**Band gap and formation energy of crystals of space group P3m1 that contain chlorine**

This table contains calculated values of the band gap and formation energy for 6 crystals of space group P3m1 that contain chlorine. The calculations were made with PBE+D3(BJ) in Quantum ESPRESSO 7.5. The mean atomic mass column follows directly from the formula, not from the calculations.

```
crystal      mean atomic mass (u)  band gap (eV)  formation energy (eV/atom)
ZnCd3Br2Cl6                    65          2.864                     −1.1672
Sb2Te2ICl                     110          0.597                     −0.4470
Cu2SbCl                        71          0.000                      0.0268
Zn2PCl                         49          0.000                     −0.4460
Cd2PCl                         73          0.000                     −0.3401
Hg2PCl                        117          0.000                     −0.1165
```

- The highest formation energy in the table is found for Cu2SbCl (0.0268 eV/atom), the lowest for ZnCd3Br2Cl6 (−1.1672 eV/atom).
- Crystals with a higher formation energy tend to have a smaller band gap.
- The series Zn2PCl −0.4460 eV/atom, Cd2PCl −0.3401 eV/atom, Hg2PCl −0.1165 eV/atom follows one element down its group, and the formation energy is higher at each step.